The table holds calculated mean nearest-neighbour distance, work function and surface energy for 8 films that contain titanium. The method was PBEsol, and the program was the unnamed code.

| crystal | crystal structure | film | mean nearest-neighbour distance (Å) | work function (eV) | surface energy (J/m²) |
|---|---|---|---|---|---|
| LiTi2O4(010) | Imm2 | 10.0 Å | 1.9042 | 3.05 | 0.8 |
| HfTi4N4(001) | I4/m | 4.2 Å | 2.0662 | 2.80 | 1.7 |
| TiTaC(110) | Imma | 6.5 Å | 2.0923 | 4.02 | 2.4 |
| TiTaC2(11-20) | R-3m | 7.7 Å | 2.1103 | 3.99 | 3.8 |
| TiPtSi(001) | Pnma | 18.3 Å | 2.4633 | 4.31 | 2.6 |
| TiTaSi2(010) | Pmc2_1 | 5.0 Å | 2.4846 | 4.49 | 2.8 |
| TiNb2Mo3(110) | P4/mmm | 4.5 Å | 2.5909 | 4.54 | 2.7 |
| TiSb2(101) | I4/mcm | 6.5 Å | 2.7590 | 4.38 | 1.1 |

Of all the crystals, TiSb2(101) has the largest mean nearest-neighbour distance. It is 2.7590 Å. At the other end stands LiTi2O4(010), with 1.9042 Å. There is a trend. A larger work function tends to go with a larger mean nearest-neighbour distance. Not every pair follows the trend. Take LiTi2O4(010) and HfTi4N4(001), with a work function of 3.05 eV and 2.80 eV. The mean nearest-neighbour distance values are 1.9042 Å and 2.0662 Å. So the mean nearest-neighbour distance of LiTi2O4(010) is smaller, against the trend.